# Overview of the calculated band gap and effective hole mass of crystals of four elements

The table reports band gap and effective hole mass for 10 crystals of four elements. These values were not measured but calculated, with AM05 in VASP. No calculation is required for the mean atomic mass, which is determined by the formula.

| crystal | structure | band gap (eV) | mean atomic mass (u) | hole mass (mₑ) |
|---|---|---|---|---|
| GaB2PN2 | I-4m2 | 0.78 | 25 | 0.33 |
| YV2GaO8 | I-4 | 1.81 | 32 | 1.77 |
| KTiTlF6 | P3m1 | 3.83 | 45 | 1.99 |
| AlGaInP3 | P3m1 | 1.14 | 51 | 0.25 |
| Mg4TeSe2S | Pm | 1.90 | 52 | 0.53 |
| Al4CdAs4S | R3m | 1.50 | 55 | 0.28 |
| Al4CdAs4Te | R3m | 0.76 | 65 | 0.33 |
| HfTiPb2O6 | Amm2 | 2.19 | 74 | 0.55 |
| AlGaAu2S4 | I-4 | 0.38 | 77 | 0.24 |
| Zn4Te2SeS | C2 | 0.97 | 78 | 0.28 |

Values of the band gap range from 0.38 eV for AlGaAu2S4 to 3.83 eV for KTiTlF6. Crystals with a larger effective hole mass tend to have a larger band gap as well. The tendency does not hold for Al4CdAs4Te and AlGaInP3. With an effective hole mass of 0.33 mₑ, Al4CdAs4Te exceeds AlGaInP3 (0.25 mₑ), but its band gap, 0.76 eV, is smaller than that of AlGaInP3, 1.14 eV. The tendency is also broken by GaB2PN2 and Al4CdAs4S. The effective hole mass of GaB2PN2 (0.33 mₑ) is larger than that of Al4CdAs4S (0.28 mₑ), but the band gap of GaB2PN2 (0.78 eV) is smaller than the 1.50 eV reported for Al4CdAs4S. Averaged over the 4 crystals that contain aluminium, the band gap is 0.94 eV. For the other crystals, the average is 1.91 eV. Calculations of this kind do not show whether all of these crystals can be made, and some of them exist only on paper.